# Calculated values of volume per atom and formation energy for crystals of space group P4/nmm

The following table gives calculated values of the volume per atom and formation energy for 7 crystals of space group P4/nmm. All calculations were carried out with SevenNet-0 in SevenNet.

| crystal | volume per atom (Å³) | formation energy (eV/atom) |
|---|---|---|
| BaCdPF | 23.189 | -1.8201 |
| BaCdAsF | 24.242 | -1.8718 |
| ThNi2Ge2 | 16.917 | -0.7406 |
| MnAlSi | 13.895 | -0.3759 |
| BaCdSbF | 26.631 | -1.8045 |
| BaZnNF | 16.785 | -1.5002 |
| YAgAs2 | 20.799 | -0.7660 |

Where the volume per atom was larger, the formation energy was mostly lower. An exception was found in ThNi2Ge2 and BaZnNF. Although the volume per atom was larger for ThNi2Ge2 (16.917 Å³) than for BaZnNF (16.785 Å³), the formation energy of ThNi2Ge2 was higher: -0.7406 eV/atom against -1.5002 eV/atom. The values of the formation energy spanned the range between BaCdAsF, with -1.8718 eV/atom, and MnAlSi, with -0.3759 eV/atom.